**Crystals that contain aluminium: minimum optical phonon frequency and minimum direct gap**

The minimum optical phonon frequency and minimum direct gap tabulated here were calculated for 8 crystals that contain aluminium. The calculations used WC and were run in SIESTA.

```
crystal                    min. optical phonon at Γ (cm⁻¹)  minimum direct gap (eV)
Al2AgAsSe2 (I-4m2)                                      37                      0.9
AlInSbP (P-4m2)                                         44                      0.2
Al2GaAs3 (P3m1)                                         58                      1.0
AlIn3P4 (P-43m)                                         63                      1.2
AlAs (wurtzite)                                         68                      1.8
TaAlO4 (Cmmm)                                          103                      1.8
TaNbAl2O8 (Cm)                                         107                      3.8
LaAlO3 (cubic perovskite)                              157                      3.5
```

In terms of minimum direct gap, TaNbAl2O8 (3.8 eV) and AlInSbP (0.2 eV) mark the two ends of the range. The minimum optical phonon frequency and the minimum direct gap broadly rise together: entries whose minimum optical phonon frequency is higher mostly have a minimum direct gap that is larger too. AlInSbP and Al2AgAsSe2 illustrate an exception: the minimum optical phonon frequency of AlInSbP (44 cm⁻¹) is higher than that of Al2AgAsSe2 (37 cm⁻¹), but the minimum direct gap of AlInSbP (0.2 eV) is smaller than that of Al2AgAsSe2 (0.9 eV). Splitting the table, the 3 entries that contain oxygen average 3.0 eV in minimum direct gap, compared with 1.0 eV for the others.